Table of density of states near the Fermi level, formation energy and Fermi velocity for crystals of space group R3m

The 8 crystals of space group R3m in the table are listed with their density of states near the Fermi level, formation energy and Fermi velocity. These were obtained from calculations with PBEsol in VASP. Unlike the other columns, the mean atomic mass is fixed by the chemical formula.

| crystal | DOS within 0.2 eV of the Fermi level (states/eV per atom) | mean atomic mass (u) | formation energy (eV/atom) | mean Fermi velocity (×10⁵ m/s) |
|---|---|---|---|---|
| HgRuAs2 | 0.813 | 112.88 | 0.31 | 3.710 |
| AuBiTe2 | 0.573 | 165.29 | 0.01 | 6.659 |
| AlNiAg | 0.478 | 64.52 | -0.11 | 5.232 |
| CdSnAsN | 0.463 | 80.01 | 0.33 | 3.920 |
| MnHgSeS | 0.434 | 91.64 | -0.38 | 3.046 |
| HfTiCO | 0.349 | 63.59 | -1.88 | 5.442 |
| LiVSO | 0.316 | 26.49 | -1.64 | 2.571 |
| TaNbCN | 0.297 | 74.97 | -0.95 | 7.865 |

Crystals with a higher density of states near the Fermi level mostly have a higher formation energy as well. An exception: AuBiTe2, with a higher density of states near the Fermi level than CdSnAsN (0.573 states/eV per atom against 0.463 states/eV per atom), has a formation energy of 0.01 eV/atom, which is lower than the 0.33 eV/atom of CdSnAsN. Another counterexample: the density of states near the Fermi level is higher for HfTiCO (0.349 states/eV per atom) than for TaNbCN (0.297 states/eV per atom), whereas the formation energy is lower for HfTiCO (-1.88 eV/atom) than for TaNbCN (-0.95 eV/atom). The formation energy ranges from -1.88 eV/atom for HfTiCO to 0.33 eV/atom for CdSnAsN.